The table lists the mean nearest-neighbour distance and density of 15 crystals of three elements, calculated with SCAN in VASP 6.6.1. The mean atomic mass follows directly from the composition and is not a calculated quantity.

```
crystal      structure  mean nearest-neighbour distance (Å)  density (g/cm³)  mean atomic mass (u)
Hg5Se4S            R3m                                 2.63              7.9                135.09
YPtGe     half-Heusler                                 2.76              9.1                118.87
InSiPb        P6_3/mmc                                 3.04              8.0                116.70
Cs2SnBr6         Fm-3m                                 2.90              4.4                 95.99
ZrNi2Sn        Heusler                                 2.70              9.0                 81.83
MgCd7Si4         P-43m                                 2.75              5.9                 76.96
Ga2AsP              Cm                                 2.39              4.8                 61.34
TaNbO4          P2_1/c                                 2.01              7.9                 56.31
NbMo3N4           P2/m                                 2.17              8.9                 54.60
CaBrCl    half-Heusler                                 2.99              3.1                 51.81
SrRuO3          I4/mcm                                 2.10              6.5                 47.34
FeCoB             Fmmm                                 2.12              8.0                 41.86
Sc3InO6             Pc                                 2.08              5.0                 34.57
Fe3CoB4           Imm2                                 1.94              7.1                 33.71
KBrO3              R3m                                 1.91              3.4                 33.40
```

Of all entries, the mean nearest-neighbour distance is largest for InSiPb, at 3.04 Å, and smallest for KBrO3, at 1.91 Å. Across the table, mean atomic mass and mean nearest-neighbour distance largely rise together. Compare Hg5Se4S and CaBrCl: mean atomic mass 135.09 u and 51.81 u, mean nearest-neighbour distance 2.63 Å and 2.99 Å. Despite the higher mean atomic mass, Hg5Se4S has the smaller mean nearest-neighbour distance.